**Elemental crystals: calculated elastic constant C44, Poisson's ratio and density**

The table below lists the elastic constant C44, Poisson's ratio and density of 9 elemental crystals, all calculated with optB88-vdW in VASP.

| crystal | structure | C44 (GPa) | Poisson's ratio | density (g/cm³) |
|---|---|---|---|---|
| Rh | fcc | 181.81 | 0.2600 | 12.17 |
| Mn | bcc | 126.47 | 0.4157 | 8.46 |
| Mo | bcc | 95.51 | 0.3106 | 10.06 |
| Ta | bcc | 72.93 | 0.3536 | 16.52 |
| Hf | fcc | 63.06 | 0.3119 | 13.41 |
| Zr | fcc | 46.06 | 0.3478 | 6.61 |
| Ti | hcp | 38.93 | 0.3360 | 4.67 |
| Ge | P6_3/mmc | 34.19 | 0.2229 | 4.95 |
| Al | fcc | 21.20 | 0.3730 | 2.69 |

Crystals with a higher elastic constant C44 mostly had a higher density as well. Mn did not follow this tendency. Its elastic constant C44 was higher than that of Hf (126.47 GPa against 63.06 GPa), yet its density was lower, at 8.46 g/cm³ against 13.41 g/cm³. Rh and Ta were a further exception: Rh had the higher elastic constant C44 of the two (181.81 GPa against 72.93 GPa), yet its density was lower than that of Ta (12.17 g/cm³ against 16.52 g/cm³).